**Calculated values: outward shift of the neighbours, defect formation energy and maximum shift of a host atom of point defects in crystals that contain tellurium**

Each of the 11 point defects in crystals that contain tellurium below is given with its outward shift of the neighbours, defect formation energy and maximum shift of a host atom. These were calculated with PBE in VASP.

```
crystal       crystal structure                                                       defect  mean outward shift of neighbours (Å)  defect formation energy (eV)  max. shift of a host atom (Å)
Zn4Te2SeS                  P3m1             S-on-Te antisite (site 2 of 2), cell of 32 atoms                                 -0.20                         -0.60                           0.22
GeSb2Te2Se2                   –     Te-on-Se antisite (3-fold site), sheet, cell of 28 atoms                                  0.07                          0.11                           0.08
Pt2SnTe6                  P-3m1                                 Sn vacancy, cell of 35 atoms                                 -0.16                          1.36                           0.24
PtTeSe                     P3m1                          Se-on-Pt antisite, cell of 27 atoms                                  0.17                          1.55                           0.23
Bi2Sb2Te3Se3                  –  Sb vacancy (next to 1 Se and 5 Te), sheet, cell of 19 atoms                                 -0.05                          1.60                           1.31
Bi2Sb2Te3S3                   –            Te vacancy (site 2 of 3), sheet, cell of 19 atoms                                 -0.09                          1.63                           0.42
Hg3Te2S                    P3m1                   Te vacancy (site 1 of 2), cell of 23 atoms                                  0.58                          1.72                           0.72
BiSb3Te3Se3                   –  Se vacancy (next to 2 Bi and 4 Sb), sheet, cell of 19 atoms                                 -0.10                          1.82                           0.27
Ge4SnTe4S                   R3m                   Te vacancy (site 4 of 4), cell of 29 atoms                                 -0.24                          2.23                           0.51
CdHg2Te2Se                 P3m1                                 Cd vacancy, cell of 23 atoms                                 -0.11                          2.35                           0.27
Mg4Te3Se                     Cm                                 Se vacancy, cell of 31 atoms                                 -0.08                          4.11                           0.89
```

A larger maximum shift of a host atom goes with a higher defect formation energy in most cases here. One exception is the Sb vacancy in Bi2Sb2Te3Se3 against the Cd vacancy in CdHg2Te2Se. The Sb vacancy in Bi2Sb2Te3Se3 has the larger maximum shift of a host atom (1.31 Å against 0.27 Å), but its defect formation energy is lower: 1.60 eV against 2.35 eV.